For 9 films with (110) faces that contain phosphorus, the mean nearest-neighbour distance, band gap, ionisation energy and electron affinity below were calculated with PBE in CP2K.

| crystal | crystal structure | film | mean nearest-neighbour distance (Å) | band gap (eV) | ionisation energy (eV) | electron affinity (eV) |
|---|---|---|---|---|---|---|
| Ge6P2N4O3(110) | – | 9 Å, P at the surface | 1.853 | 0.6 | 5.565 | 4.968 |
| YPbPS(110) | P4/mmm | 5.8 Å | 2.753 | 0.4 | 3.289 | 2.925 |
| In2PN(110) | – | 8 Å, N at the surface | 2.285 | 0.2 | 4.786 | 4.539 |
| BP(110) | zinc blende | 19.2 Å | 1.949 | 0.5 | 5.579 | 5.121 |
| In2SbP(110) | – | 8 Å, Sb at the surface | 2.600 | 0.5 | 4.084 | 3.589 |
| AlP(110) | zinc blende | 7.8 Å | 2.348 | 1.5 | 5.788 | 4.302 |
| YPbPSe(110) | P4/mmm | 8.9 Å | 2.850 | 0.2 | 3.535 | 3.332 |
| In2AsP(110) | – | 8 Å, As at the surface | 2.566 | 1.0 | 4.804 | 3.812 |
| InP(110) | – | 8 Å, P at the surface | 2.546 | 1.2 | 5.157 | 3.976 |

Crystals with a higher ionisation energy mostly have a larger band gap. BP(110) and In2AsP(110) go against it. Although the ionisation energy of BP(110) (5.579 eV) is higher than that of In2AsP(110) (4.804 eV), its band gap (0.5 eV) is smaller than the 1.0 eV of In2AsP(110).